The table lists the volume per atom, Poisson's ratio, density and transverse speed of sound of 10 crystals of space group I4/mmm, calculated at the rigid-ion Morse level with LAMMPS 22 Jul 2025.

```json
[
  {"crystal": "Sr3Al2O6", "volume per atom (Å³)": 13.05, "Poisson's ratio": 0.364, "density (g/cm³)": 4.8, "transverse speed of sound (km/s)": 2.74},
  {"crystal": "Ca4ZnO5", "volume per atom (Å³)": 12.90, "Poisson's ratio": 0.265, "density (g/cm³)": 3.9, "transverse speed of sound (km/s)": 4.18},
  {"crystal": "Ba2SrCaTi4O12", "volume per atom (Å³)": 12.28, "Poisson's ratio": 0.275, "density (g/cm³)": 5.3, "transverse speed of sound (km/s)": 4.08},
  {"crystal": "Ba4ZrTiSn2O12", "volume per atom (Å³)": 13.88, "Poisson's ratio": 0.261, "density (g/cm³)": 6.7, "transverse speed of sound (km/s)": 3.71},
  {"crystal": "Ba3Zr2O7", "volume per atom (Å³)": 16.11, "Poisson's ratio": 0.282, "density (g/cm³)": 6.1, "transverse speed of sound (km/s)": 3.31},
  {"crystal": "Ca4Ti2SiGeO12", "volume per atom (Å³)": 10.74, "Poisson's ratio": 0.262, "density (g/cm³)": 4.2, "transverse speed of sound (km/s)": 5.12},
  {"crystal": "Mg4ZnO5", "volume per atom (Å³)": 9.43, "Poisson's ratio": 0.251, "density (g/cm³)": 4.3, "transverse speed of sound (km/s)": 4.91},
  {"crystal": "Ba2ZrO4", "volume per atom (Å³)": 17.04, "Poisson's ratio": 0.288, "density (g/cm³)": 6.0, "transverse speed of sound (km/s)": 3.03},
  {"crystal": "Sr2SiO4", "volume per atom (Å³)": 12.49, "Poisson's ratio": 0.320, "density (g/cm³)": 5.1, "transverse speed of sound (km/s)": 3.27},
  {"crystal": "Ba3Sn2O7", "volume per atom (Å³)": 15.41, "Poisson's ratio": 0.286, "density (g/cm³)": 6.8, "transverse speed of sound (km/s)": 2.93}
]
```

The transverse speed of sound ranges from 2.74 km/s for Sr3Al2O6 to 5.12 km/s for Ca4Ti2SiGeO12. With some exceptions, the crystals with a higher transverse speed of sound show a lower Poisson's ratio. A counterexample is given by Ca4ZnO5 and Ba4ZrTiSn2O12. With a transverse speed of sound of 4.18 km/s, Ca4ZnO5 exceeds Ba4ZrTiSn2O12 (3.71 km/s) in this respect, but its Poisson's ratio, 0.265, is higher than the 0.261 found for Ba4ZrTiSn2O12. Averaged over the 3 crystals that contain calcium, the transverse speed of sound is 4.46 km/s. The other crystals average 3.41 km/s.

Calculations of this sort leave open whether all the crystals can be produced, as some of them have not been realised beyond theory.